Calculated band gaps for crystals that contain selenium

The table below gives the band gaps of 11 crystals that contain selenium, calculated with HSE06@PBE in GPAW 26.7.0. The structures used here had already been relaxed with another method, PBEsol. Unlike the other columns, the mean atomic mass needs no calculation, since the formula alone fixes it.

```
crystal,structure,mean atomic mass (u),band gap (eV)
MgCd3Se2S2,Amm2,72.95,2.1
Sb2Se3,P6_1,96.09,1.3
Mg3ZnSeS3,Amm2,39.18,1.9
Zn2InAgSe4,I-42m,83.67,1.4
MgPbSe2,R3m,97.36,1.6
Zn2SeS,F-43m,60.45,2.7
MgSe,wurtzite,51.64,3.6
Sn2SeS3,Ima2,68.76,1.4
YAlSe3,R32,70.56,2.0
Li4SeS,R-3m,23.13,3.8
Ga2HgSe4,I-4,93.70,1.8
```

A higher mean atomic mass usually goes with a smaller band gap in this table. This is a tendency, and it has exceptions. A counterexample is Ga2HgSe4, which has a higher mean atomic mass than Sn2SeS3 (93.70 u against 68.76 u) and still a band gap that is larger (1.8 eV against 1.4 eV). If we sort the table by band gap, Li4SeS comes out on top with 3.8 eV and Sb2Se3 at the bottom with 1.3 eV.